Using CP2K 2026.2 with PBE, we obtained the ionisation energy, band gap and mean nearest-neighbour distance of 11 films that contain titanium, listed in the table below.

\begin{tabular}{lrrrrr}
\hline
crystal & crystal structure & film & ionisation energy (eV) & band gap (eV) & mean nearest-neighbour distance (Å) \\
\hline
CaTiTeO2(11-20) & P3m1 & 5.5 Å & 4.0 & 0.889 & 2.12 \\
Ti3Se2O4(001) & – & 7 Å, Se at the surface & 6.0 & 0.574 & 2.05 \\
Ti3S2O4(001) & – & 7 Å, S at the surface & 6.7 & 1.056 & 2.02 \\
SrTiO3(100) & I4/mcm & 5.5 Å & 5.5 & 3.028 & 1.98 \\
CaTi2O5(010) & Pmmn & 11.8 Å & 6.7 & 2.801 & 1.89 \\
TiGeO4(010) & Cmmm & 12.9 Å & 7.9 & 1.304 & 1.89 \\
LaTi2TaO8(100) & I-4m2 & 10.6 Å & 6.6 & 2.710 & 1.87 \\
HfTiO4(010) & P2\_1/m & 3.6 Å & 8.0 & 3.812 & 1.87 \\
TiO2(100) & P4\_2/mnm & 9.3 Å & 7.7 & 2.378 & 1.85 \\
TiSiO4(010) & Pmn2\_1 & 9.0 Å & 7.6 & 2.803 & 1.80 \\
TiGe2O6(001) & C2 & 5.9 Å & 7.9 & 2.720 & 1.72 \\
\hline
\end{tabular}

- In most pairs of crystals, the one with the higher ionisation energy has the smaller mean nearest-neighbour distance.
- TiGeO4(010) and TiSiO4(010) go against this tendency. TiGeO4(010) has the higher ionisation energy (7.9 eV against 7.6 eV), yet its mean nearest-neighbour distance, 1.89 Å, is larger than that of TiSiO4(010), 1.80 Å.
- Of all entries, HfTiO4(010) has the highest ionisation energy, 8.0 eV, and CaTiTeO2(11-20) the lowest, 4.0 eV.